### Values of density and volume per atom obtained for crystals that contain sulfur

The table below lists the density and volume per atom of 13 crystals that contain sulfur, as calculated with WC in Quantum ESPRESSO.

| crystal | structure | density (g/cm³) | volume per atom (Å³) |
|---|---|---|---|
| Cd4Te2SeS | P3m1 | 5.6 | 30.2 |
| Cd6TeSe3S2 | P3m1 | 5.5 | 27.7 |
| GeSnS4 | I-4 | 3.5 | 25.5 |
| NaSbS2 | C2/m | 3.9 | 22.5 |
| MgZnHgS3 | P3m1 | 4.8 | 22.4 |
| ScAgTeS | Pmm2 | 5.8 | 22.3 |
| CdHg3S4 | Pm-3m | 8.6 | 20.3 |
| KLiZnS2 | I-4m2 | 2.9 | 20.1 |
| ZrHfS4 | P-4m2 | 5.5 | 20.0 |
| CdS | rock salt | 6.1 | 19.8 |
| ZrTiS4 | P-4m2 | 3.9 | 18.9 |
| SiS2 | Pa-3 | 3.3 | 15.5 |
| Zr2SN2 | P-3m1 | 5.6 | 14.3 |

Of the crystals in the table, CdHg3S4 had the highest density, at 8.6 g/cm³, and KLiZnS2 the lowest, at 2.9 g/cm³. The values did not reveal any clear connection between the volume per atom and the density. Density was calculated from the mean atomic mass and the volume per atom. Their ratio, in u per Å³, was multiplied by 1.6605 to convert it to g/cm³. The 4 crystals that contain cadmium had a mean density of 6.4 g/cm³, compared with 4.4 g/cm³ for the others. With almost the same volume per atom (20.3 Å³ against 20.0 Å³), CdHg3S4 and ZrHfS4 still differed markedly in density (8.6 g/cm³ against 5.5 g/cm³).